# Computed change in volume per atom, gap between filled and empty levels and distance to the site's neighbours of point defects in crystals that contain lutetium

The table below lists the change in volume per atom, gap between filled and empty levels and distance to the site's neighbours of 8 point defects in crystals that contain lutetium, calculated with r2SCAN in VASP.

| crystal | crystal structure | defect | change in volume (%) | gap between filled and empty levels (eV) | mean distance to neighbours (Å) |
|---|---|---|---|---|---|
| LuYTa2O8 | C2 | W-doped, cell of 24 atoms | 0.0 | 0.6 | 1.897 |
| NaLuS2 | R-3m | N-doped, cell of 28 atoms | −2.1 | 0.0 | 2.687 |
| LuVO4 | I4_1/a | Sn-doped, cell of 24 atoms | −1.1 | 0.0 | 2.277 |
| LuYN2 | P-3m1 | 16.7% S | 6.6 | 0.0 | 2.747 |
| LuAl2BiO6 | R3 | Sc-doped, cell of 40 atoms | −1.4 | 3.9 | 2.202 |
| LuTlSe2 | R-3m | 25% P | −5.1 | 0.0 | 2.792 |
| LuAl3O6 | R3 | In-doped, cell of 40 atoms | −0.2 | 5.2 | 2.191 |
| Lu6WO12 | R-3 | 8.33% S | 7.8 | 2.8 | 2.610 |

The 5 crystals that contain oxygen had a mean gap between filled and empty levels of 2.5 eV, the others one of 0.0 eV. As a rule, where the distance to the site's neighbours was larger, the gap between filled and empty levels was smaller. Against the tendency, Sc-doped LuAl2BiO6 shows a larger distance to the site's neighbours than W-doped LuYTa2O8 (2.202 Å vs. 1.897 Å), while its gap between filled and empty levels is larger (3.9 eV vs. 0.6 eV).